**Minimum optical phonon frequency and elastic constant C12 across crystals of space group P-3m1 that contain sulfur**

The minimum optical phonon frequency and elastic constant C12 below were calculated for 11 crystals of space group P-3m1 that contain sulfur with PBE+D3(BJ), using the unnamed plane-wave code. The mean atomic mass is not a calculated result but follows from the formula.

| crystal | min. optical phonon at Γ (cm⁻¹) | mean atomic mass (u) | C12 (GPa) |
|---|---|---|---|
| Pt2SnS6 | 30 | 77.9 | 54 |
| PtPbS4 | 31 | 88.4 | 53 |
| ZrPtSe2S2 | 23 | 84.7 | 37 |
| TiSnS4 | 32 | 49.1 | 32 |
| Ti2SnS6 | 28 | 45.2 | 32 |
| ZrSnS4 | 30 | 56.4 | 30 |
| HfSnS4 | 26 | 70.9 | 30 |
| Ga2SeS | 20 | 62.6 | 26 |
| Bi3Te2S | 19 | 152.4 | 24 |
| HfSeS | 17 | 96.5 | 23 |
| Hf3Se2S4 | 21 | 91.3 | 22 |

In most cases, a crystal with a higher minimum optical phonon frequency also has a higher elastic constant C12. Compare ZrSnS4 and ZrPtSe2S2: the minimum optical phonon frequency of ZrSnS4 is higher (30 cm⁻¹ against 23 cm⁻¹), but its elastic constant C12 is lower (30 GPa against 37 GPa). Crystals that contain platinum (3 in the table) average 48 GPa in elastic constant C12, the rest 27 GPa. At 54 GPa, the elastic constant C12 of Pt2SnS6 is the highest in the table. At 22 GPa, that of Hf3Se2S4 is the lowest.